# Computed gap between filled and empty levels and maximum atomic spin moment for point defects in crystals that contain niobium

For 6 point defects in crystals that contain niobium, we calculated the gap between filled and empty levels and maximum atomic spin moment with LDA, using VASP, and the results are collected in the table below. The calculations start from structures that had already been relaxed with r2SCAN.

| crystal | crystal structure | defect | gap between filled and empty levels (eV) | max. spin moment of an atom (μB) |
|---|---|---|---|---|
| Li2TaNbO6 | R3 | Zr-doped, cell of 40 atoms | 0.000 | 0.09 |
| ScNbO4 | P2/c | Ca-doped, cell of 24 atoms | 0.000 | 0.07 |
| K3NbO8 | I-42m | K vacancy (12-fold site), cell of 23 atoms | 0.000 | 0.10 |
| Y2TaNbO8 | C2 | Br-doped, cell of 24 atoms | 0.279 | 0.67 |
| Ca2NbBiO6 | Amm2 | W-doped, cell of 40 atoms | 0.298 | 0.53 |
| TaNbO5 | Pm | N-doped, cell of 28 atoms | 0.349 | 0.49 |

As a rule, though not without exceptions, a larger gap between filled and empty levels goes along with a larger maximum atomic spin moment in this set. An exception is N-doped TaNbO5: its gap between filled and empty levels is larger than that of Br-doped Y2TaNbO8 (0.349 eV against 0.279 eV), yet its maximum atomic spin moment is smaller (0.49 μB against 0.67 μB).